## Point defects in crystals that contain tellurium: maximum shift of a host atom and maximum gap near the Fermi level

Listed here are 11 point defects in crystals that contain tellurium, each with its maximum shift of a host atom and maximum gap near the Fermi level as calculated in GPAW at the PBEsol level.

```
crystal     crystal structure                                                                       defect  max. shift of a host atom (Å)  max. gap near the Fermi level (eV)
BiSbTe3                     –                                   Te-on-Bi antisite, sheet, cell of 20 atoms                           0.45                                 0.2
GeTe                      R3m  Ge-on-Te antisite, +1% biaxial strain in the (0001) plane, cell of 32 atoms                           0.32                                 0.3
MoTe2                       –                                          Mo vacancy, sheet, cell of 35 atoms                           0.13                                 0.5
CdHgTeS                   R3m                                                  S vacancy, cell of 27 atoms                           0.95                                 0.5
GaTe                        –                                   Te-on-Ga antisite, sheet, cell of 36 atoms                           0.89                                 0.5
Cd4TeSeS2                 R3m                                                 Te vacancy, cell of 31 atoms                           0.65                                 0.5
Zn2TeSe                  P3m1    Se interstitial, +3% biaxial strain in the (0001) plane, cell of 37 atoms                           1.02                                 0.6
ScSbTe2Se                   –                                   Se-on-Sb antisite, sheet, cell of 35 atoms                           0.43                                 0.6
Ga4TeSeS2                   –                                   Ga-on-Te antisite, sheet, cell of 32 atoms                           0.53                                 0.7
MgZn2TeSe2             Cmc2_1                                             H interstitial, cell of 25 atoms                           0.83                                 1.6
KNaLi2Te2                Pmma                                                 Li vacancy, cell of 23 atoms                           0.15                                 2.0
```

Of all the crystals in the table, the Se interstitial in Zn2TeSe has the largest maximum shift of a host atom at 1.02 Å, while the Mo vacancy in MoTe2 has the smallest at 0.13 Å. We could not find any clear connection between the maximum gap near the Fermi level and the maximum shift of a host atom in these crystals.